### Defect formation energy and maximum shift of a host atom of point defects in crystals that contain nitrogen

The following table gathers 10 point defects in crystals that contain nitrogen, together with their defect formation energy and maximum shift of a host atom as calculated at the PET-OMAD-S level in UPET.

```
crystal    crystal structure                                                                                         defect  defect formation energy (eV)  max. shift of a host atom (Å)
HfTi3N4                 R-3m                                                     Ti vacancy (site 2 of 2), cell of 31 atoms                         3.754                          0.081
CrMoN2                  P3m1                                                      N vacancy (site 1 of 4), cell of 31 atoms                         1.659                          0.161
AlGa3P2N2               P3m1  P vacancy (next to 3 Al and 1 Ga), +2.4% biaxial strain in the (0001) plane, cell of 31 atoms                         2.234                          0.213
Hf2InN              P6_3/mmc                                                               C interstitial, cell of 33 atoms                         1.486                          2.293
YScIn2N4              P4/mmm                                                             Y-on-Sc antisite, cell of 32 atoms                         0.241                          0.090
TiTaNbN3                 P-6                                                            Ta-on-Ti antisite, cell of 36 atoms                         0.603                          0.033
Zr2HfCN2                P3m1                                                                   Hf vacancy, cell of 23 atoms                         5.741                          0.121
TaNb3VN5                P3m1                                                      N vacancy (site 4 of 5), cell of 39 atoms                         3.953                          0.026
WMo3N4                 P-6m2                                                     N vacancy (next to 6 Mo), cell of 31 atoms                         1.687                          0.055
Zr2AlN              P6_3/mmc                                                               H interstitial, cell of 33 atoms                        -0.340                          0.133
```

For this set of crystals, the defect formation energy neither rises nor falls in any recognisable way with the maximum shift of a host atom. For the 3 crystals in the table that contain hafnium, the defect formation energy averages 3.660 eV. The other crystals have a mean defect formation energy of 1.434 eV.